For 16 point defects in crystals that contain magnesium, the table gives the gap between filled and empty levels and maximum atomic spin moment. These are calculated values, obtained with HSE06 in VASP. The crystal structures were relaxed beforehand with PBE.

| crystal | crystal structure | defect | gap between filled and empty levels (eV) | max. spin moment of an atom (μB) |
|---|---|---|---|---|
| Mg2VBiO6 | Pnma | V vacancy, cell of 39 atoms | 2.41 | 0.49 |
| CaMgAsBr | Pmm2 | Mg vacancy, cell of 31 atoms | 1.21 | 0.36 |
| MgI2 | – | Te-doped, sheet, cell of 36 atoms | 0.86 | 0.41 |
| MgZnF4 | Cmmm | In-doped, cell of 24 atoms | 0.58 | 0.50 |
| MgZn3O4 | P3m1 | Zn vacancy (site 2 of 3), cell of 31 atoms | 0.38 | 0.49 |
| Mg2ZnO3 | Immm | Zn vacancy, cell of 29 atoms | 0.21 | 0.32 |
| LiMgH3 | R3c | Mg vacancy, cell of 69 atoms | 0.20 | 0.16 |
| MgZnSn4O10 | Amm2 | In-doped, cell of 48 atoms | 0.13 | 0.30 |
| SrMgF4 | Cmc2_1 | Na-doped, cell of 24 atoms | 0.12 | 0.27 |
| MgZnO2 | R-3m | P-doped, cell of 32 atoms | 0.00 | 0.28 |
| Mg3Al2N4 | C2/c | 8.33% Na | 0.00 | 0.10 |
| Mg5ZnO6 | P2/m | 8.33% N | 0.00 | 0.49 |
| Mg4GeSnO8 | P3m1 | Li-doped, cell of 28 atoms | 0.00 | 0.25 |
| MgTe | wurtzite | Br-doped, −0.5% biaxial strain in the (0001) plane, cell of 36 atoms | 0.00 | 0.02 |
| MgZnCd2Te4 | I-4 | Al-doped, cell of 32 atoms | 0.00 | 0.09 |
| Mg2Cd2SeS3 | Cmmm | Sb-doped, −1% biaxial strain in the (010) plane, cell of 32 atoms | 0.00 | 0.28 |

There is a tendency for the gap between filled and empty levels and the maximum atomic spin moment to rise together, so a larger gap between filled and empty levels usually comes with a larger maximum atomic spin moment. The trend does not hold for the Mg vacancy in LiMgH3 and Mg5ZnO6 with 8.33% N. With 0.20 eV against 0.00 eV, the Mg vacancy in LiMgH3 has the larger gap between filled and empty levels, and still its maximum atomic spin moment, at 0.16 μB, is smaller than that of Mg5ZnO6 with 8.33% N, at 0.49 μB. A second exception is the Mg vacancy in CaMgAsBr against the Zn vacancy in MgZn3O4: the Mg vacancy in CaMgAsBr has the larger gap between filled and empty levels (1.21 eV against 0.38 eV), yet its maximum atomic spin moment of 0.36 μB is smaller than the 0.49 μB of the Zn vacancy in MgZn3O4.